The values in this table are density of states near the Fermi level, change in volume per atom and distance to the site's neighbours for 11 point defects in crystals that contain platinum, calculated in VASP at the PBE level.

| crystal | crystal structure | defect | DOS within 0.4 eV of the Fermi level (states/eV per atom) | change in volume (%) | mean distance to neighbours (Å) |
|---|---|---|---|---|---|
| LiMg2Pt | R-3m | 25% Pd, +2% biaxial strain in the (111) plane | 0.369 | 0.33 | 2.835 |
| PdPtSi2 | Pmc2_1 | 6.25% Sn, +2.4% biaxial strain in the (010) plane | 0.273 | 1.24 | 2.785 |
| Al4CuPt3 | R3 | 6.25% Cd | 0.181 | 1.39 | 2.757 |
| Pt4Si3Ge | Pm | 8.33% As | 0.288 | 1.12 | 2.745 |
| PdPtTe2 | Pm | 12.5% Al | 0.245 | 0.56 | 2.727 |
| Ni6Pt2Si7Ge | Pm | 16.7% Al | 0.357 | 5.52 | 2.705 |
| Al4Cu2PtRu | Cmm2 | 25% Fe | 0.478 | -1.20 | 2.703 |
| Mg2Pt | antifluorite | Zn-doped, cell of 24 atoms | 0.306 | -1.01 | 2.667 |
| Fe3Ni3Pt2 | P-4m2 | 16.7% Ga | 0.908 | 1.08 | 2.656 |
| Cu2Pt | P-3m1 | Ni-doped, cell of 27 atoms | 0.424 | -1.50 | 2.653 |
| Fe5Ni4Pt | P2/m | 25% Cu | 0.771 | 1.01 | 2.589 |

Crystals with a higher density of states near the Fermi level tend to have a smaller distance to the site's neighbours, though this is a tendency rather than a strict rule. An example that does not fit is LiMg2Pt with 25% Pd against PdPtTe2 with 12.5% Al: 0.369 states/eV per atom against 0.245 states/eV per atom in density of states near the Fermi level, but 2.835 Å against 2.727 Å in distance to the site's neighbours, so the distance to the site's neighbours of LiMg2Pt with 25% Pd is larger.